Below are the volume per atom, Grüneisen parameter and density of 8 crystals of space group I4/mmm. All values were calculated with PET-OMAD-S, using UPET.

```
crystal	volume per atom (Å³)	Grüneisen parameter at 300 K	density (g/cm³)
Ti2VC3	9.487	1.6	5.3
V2Ga	13.511	1.5	7.0
V2Al	13.856	1.2	5.1
Al3Mo2	15.153	1.5	6.0
V2In	15.565	1.5	7.7
W2Mo	15.577	1.8	16.5
LaRu2As2	18.308	2.7	8.9
LuAu2	19.448	2.3	16.2
```

The density and the Grüneisen parameter tend to rise together. V2Ga and Ti2VC3 run against this tendency. V2Ga has the higher density, 7.0 g/cm³ against 5.3 g/cm³, but its Grüneisen parameter, 1.5, is smaller than the 1.6 of Ti2VC3. Of the crystals in the table, 4 contain vanadium. Their mean Grüneisen parameter is 1.4, against 2.1 for the remaining ones.